**Calculated density of states near the Fermi level and work function of films with (11-20) faces**

Calculations with AM05 in SIESTA yield the density of states near the Fermi level and work function of 7 films with (11-20) faces, which the table collects. The crystal structures had been relaxed beforehand with r2SCAN.

| crystal | crystal structure | film | DOS within 0.2 eV of the Fermi level (states/eV per atom) | work function (eV) |
|---|---|---|---|---|
| Ti2GaC(11-20) | P6_3/mmc | 7.6 Å | 0.77 | 2.7 |
| ScCu2N2Cl(11-20) | P-6m2 | 4.8 Å | 0.77 | 4.5 |
| HfMoN2(11-20) | P-6m2 | 3.6 Å | 0.69 | 2.8 |
| Nb2CS(11-20) | P6_3/mmc | 4.9 Å | 0.52 | 3.8 |
| TaAlSiC(11-20) | R3m | 4.5 Å | 0.44 | 3.9 |
| Al3CuPt(11-20) | P3m1 | 6.3 Å | 0.33 | 4.4 |
| Ba2N(11-20) | R-3m | 7.9 Å | 0.30 | 0.3 |

The density of states near the Fermi level does not follow the work function in any recognisable way within this table.